# Table of bulk modulus and static permittivity for crystals that contain scandium

Using the unnamed code with PBEsol, I obtained bulk modulus and static permittivity for 11 crystals that contain scandium. These are listed in the table.

| crystal | structure | bulk modulus (GPa) | static relative permittivity |
|---|---|---|---|
| LaScBr4Cl2 | Pm | 13 | 10 |
| ScAlCuAgS4 | I-4 | 78 | 10 |
| ScAl2GaN4 | Pm | 180 | 11 |
| ScAlN2 | P3m1 | 166 | 12 |
| ScZnAlO4 | Imma | 175 | 13 |
| ScInO3 | R32 | 177 | 17 |
| YScAlGaN4 | Cm | 91 | 29 |
| Sc2AlIn2N5 | R-3m | 206 | 36 |
| Sc2AlIn2N5 | Cm | 200 | 43 |
| YSc2In2N5 | R-3m | 189 | 45 |
| Y2ScGaN4 | R3m | 186 | 59 |

The highest bulk modulus in the table belongs to Sc2AlIn2N5 (R-3m) (206 GPa), the lowest to LaScBr4Cl2 (13 GPa). Crystals with a higher bulk modulus mostly have a higher static permittivity as well. An exception is ScAl2GaN4: its bulk modulus (180 GPa) is higher than that of YScAlGaN4 (91 GPa), yet its static permittivity (11) is lower than that of YScAlGaN4 (29). I separated the 4 crystals that contain indium from the rest. Their mean bulk modulus is 193 GPa, that of the rest 127 GPa.